**Computed band gap and ionisation energy of some single layers**

The table collects calculated band gap and ionisation energy for 9 single layers. The method was PBE+D3, and the program GPAW. The calculations use structures that had previously been relaxed with PBE.

| crystal | band gap (eV) | ionisation energy (eV) |
|---|---|---|
| BiCl3 | 3.317 | 7.8 |
| BiBr3 | 2.963 | 7.3 |
| BiI3 | 2.572 | 6.6 |
| Sb2SeS2 | 0.722 | 5.8 |
| Sb4SeS5 | 0.653 | 5.7 |
| BiSb5Te9 | 0.672 | 5.1 |
| Sb4Te5S | 0.821 | 4.8 |
| Sb2Te3 | 0.774 | 4.8 |
| BiSb3Te6 | 0.582 | 4.5 |

As a rule, though not always, the crystals whose band gap is larger are also those whose ionisation energy is higher. Compare Sb4Te5S with Sb4SeS5. The band gap of Sb4Te5S is 0.821 eV, that of Sb4SeS5 0.653 eV, and yet the ionisation energy of Sb4Te5S (4.8 eV) is lower than that of Sb4SeS5 (5.7 eV).

Averaged over the 6 crystals that contain antimony, the band gap is 0.704 eV. Over the remaining crystals it is 2.951 eV. No crystal in the table exceeds BiCl3 in band gap, which reaches 3.317 eV there, and none falls below BiSb3Te6, at 0.582 eV.